For this report I calculated the volume per atom, net spin moment per atom and density of 7 crystals of two elements, using PBE in SIESTA, and the results are gathered in the table below. The mean atomic mass in the table is not a calculated result, as it follows directly from the chemical formula.

| crystal | volume per atom (Å³) | net moment per atom (μB) | mean atomic mass (u) | density (g/cm³) |
|---|---|---|---|---|
| FeCo3 (C2/m) | 11.143 | 1.9 | 58.2 | 8.668 |
| CrF3 (R-3c) | 11.581 | 0.0 | 27.2 | 3.907 |
| Co3Ir (Cu3Au type) | 11.945 | 1.4 | 92.3 | 12.824 |
| Fe3Ag (Cu3Au type) | 13.397 | 2.0 | 68.9 | 8.534 |
| FePt3 (C2/m) | 14.988 | 1.0 | 160.3 | 17.757 |
| CrAu4 (I4/m) | 17.688 | 0.8 | 168.0 | 15.769 |
| MnSe (NiAs type) | 19.409 | 0.0 | 67.0 | 5.728 |

In most cases a higher density goes with a higher mean atomic mass. FeCo3 goes against this. Its density is higher than that of Fe3Ag (8.668 g/cm³ against 8.534 g/cm³), yet its mean atomic mass is lower (58.2 u against 68.9 u). Looking at the density, the two ends of the range are FePt3 at 17.757 g/cm³ and CrF3 at 3.907 g/cm³.